Table: volumes per atom of crystals of space group R3

For 7 crystals of space group R3, the volumes per atom were calculated with PET-OMat-S in UPET. The results are given below. Mean atomic masses are taken from the chemical formulas, not from the calculations.

| crystal | volume per atom (Å³) | mean atomic mass (u) |
|---|---|---|
| Al2Se3 | 25.733 | 58.18 |
| GaAu4Sb | 20.194 | 163.23 |
| TaNb5P6 | 19.559 | 69.28 |
| Mn4SiGe3 | 13.168 | 58.22 |
| MnCoSn2O6 | 11.985 | 44.73 |
| AlGa2N3 | 11.369 | 34.74 |
| CoNi3Si4 | 11.247 | 43.42 |

- Of the crystals in the table, Al2Se3 has the largest volume per atom, at 25.733 Å³, and CoNi3Si4 has the smallest volume per atom, at 11.247 Å³.
- The volume per atom mostly increases along with the mean atomic mass, with some exceptions.
- One exception is TaNb5P6 compared with Al2Se3. Its mean atomic mass of 69.28 u exceeds the 58.18 u of Al2Se3, while its volume per atom of 19.559 Å³ is smaller than the 25.733 Å³ of Al2Se3.
- The mean atomic mass is almost equal for Al2Se3 and Mn4SiGe3, at 58.18 u and 58.22 u. Their volume per atom differs clearly, with 25.733 Å³ against 13.168 Å³.